For 13 crystals that contain cadmium, the elastic constant C12, longitudinal speed of sound and elastic constant C13 were calculated with SevenNet-l3i5+D3(BJ), using SevenNet. The results are given in the table below. Unlike the other columns, the mean atomic mass comes from the formula alone, not from the calculations.

| crystal | mean atomic mass (u) | C12 (GPa) | longitudinal speed of sound (km/s) | C13 (GPa) |
|---|---|---|---|---|
| CdHgTeSe (R3m) | 129.9 | 34.9 | 2.845 | 30 |
| Cd3Hg3Se5S (P3m1) | 113.8 | 45.9 | 3.136 | 38 |
| MgCd3Te2Se2 (P3m1) | 96.8 | 38.6 | 3.335 | 31 |
| Zn3Cd2Te5 (R3m) | 105.9 | 37.2 | 3.339 | 29 |
| BeCd3Te2Se2 (P3m1) | 94.9 | 39.8 | 3.413 | 34 |
| CdSe (wurtzite) | 95.7 | 44.1 | 3.432 | 37 |
| CdHgS2 (P3m1) | 94.3 | 52.5 | 3.480 | 44 |
| ZnCdSe2 (R3m) | 83.9 | 41.3 | 3.668 | 40 |
| Be3Cd3Se5S (P3m1) | 65.9 | 40.8 | 3.869 | 43 |
| Mg2CdHg2S5 (I-4m2) | 72.2 | 39.0 | 3.873 | 50 |
| LiCd5O3F5 (R3m) | 50.9 | 62.6 | 4.156 | 52 |
| CdSnO3 (R32) | 55.8 | 143.1 | 5.401 | 98 |
| MgCdSn2O6 (R3) | 47.0 | 128.9 | 5.850 | 82 |

The mean atomic mass and the longitudinal speed of sound mostly move in opposite directions. A crystal with a higher mean atomic mass usually has a lower longitudinal speed of sound. One exception: Zn3Cd2Te5 has a higher mean atomic mass than MgCd3Te2Se2 (105.9 u against 96.8 u), while the longitudinal speed of sound of Zn3Cd2Te5 is higher (3.339 km/s against 3.335 km/s). Taking the 3 crystals that contain oxygen as one group, their mean longitudinal speed of sound is 5.136 km/s. The remaining crystals have a mean of 3.439 km/s. The highest longitudinal speed of sound in the table belongs to MgCdSn2O6 (5.850 km/s), and the lowest belongs to CdHgTeSe (2.845 km/s).